The table lists the minimum direct gaps of 12 crystals of three elements, calculated with MGGAC in VASP. All calculations use structures relaxed earlier with PBEsol. No calculation enters the mean atomic mass, which follows from the formula.

```
crystal,structure,mean atomic mass (u),minimum direct gap (eV)
AlBN2,P3m1,16.5,6.170
ScBN2,P3m1,20.9,2.446
GaBN2,P3m1,27.1,4.079
CaTiO3,Amm2,27.2,3.596
SrTiO3,Amm2,36.7,3.051
InBN2,P3m1,38.4,1.218
BaTiO3,Amm2,46.6,3.159
AlInS2,C2/c,51.5,0.715
BaTiS4,C2/c,52.2,1.939
PbTiO3,Amm2,60.6,2.558
CuInS2,I-42d,60.6,0.669
AlInSe2,C2/c,74.9,0.450
```

AlBN2 has the largest minimum direct gap in the table (6.170 eV), and AlInSe2 has the smallest (0.450 eV). Where the mean atomic mass is higher, the minimum direct gap is mostly smaller. Compare BaTiO3 and ScBN2: the mean atomic mass is 46.6 u against 20.9 u, the minimum direct gap 3.159 eV against 2.446 eV, so BaTiO3 combines a higher mean atomic mass with a minimum direct gap that is larger.